### Hafnium vacancies: maximum shift of a host atom and outward shift of the neighbours

Listed here are 8 hafnium vacancies together with their maximum shift of a host atom and outward shift of the neighbours. The values come from MACE-MPA-0 calculations run in MACE.

```
crystal	crystal structure	defect	max. shift of a host atom (Å)	mean outward shift of neighbours (Å)
Hf8N5	P-4m2	Hf vacancy (site 2 of 4), cell of 25 atoms	0.090	0.010
HfNb3N4	P-6m2	Hf vacancy, cell of 31 atoms	0.047	0.041
HfTiCN	R3m	Hf vacancy, cell of 27 atoms	0.099	0.087
Hf5C2N3	R-3m	Hf vacancy (next to 6 C), cell of 29 atoms	0.105	0.104
Zr2Hf2C3N	R-3m	Hf vacancy, cell of 31 atoms	0.131	0.119
Ba2ZrHfO6	P4/mmm	Hf vacancy, cell of 39 atoms	0.184	0.124
HfSeS	–	Hf vacancy (next to 4 S and 2 Se), sheet, cell of 35 atoms	0.230	0.134
HfSnO4	P2_1/m	Hf vacancy, cell of 23 atoms	0.300	0.138
```

At 0.300 Å, the maximum shift of a host atom of the Hf vacancy in HfSnO4 is the largest in the set. At the other end is the Hf vacancy in HfNb3N4, with 0.047 Å. In most cases, a crystal whose outward shift of the neighbours is larger also has a larger maximum shift of a host atom. Compare the Hf vacancy in HfNb3N4 with the Hf vacancy in Hf8N5: the outward shift of the neighbours is 0.041 Å for the Hf vacancy in HfNb3N4 and 0.010 Å for the Hf vacancy in Hf8N5, so the Hf vacancy in HfNb3N4 has the larger outward shift of the neighbours. Its maximum shift of a host atom, however, is smaller, 0.047 Å against 0.090 Å. Taking only the 5 crystals that contain nitrogen, the maximum shift of a host atom averages 0.094 Å. The remaining crystals average 0.238 Å.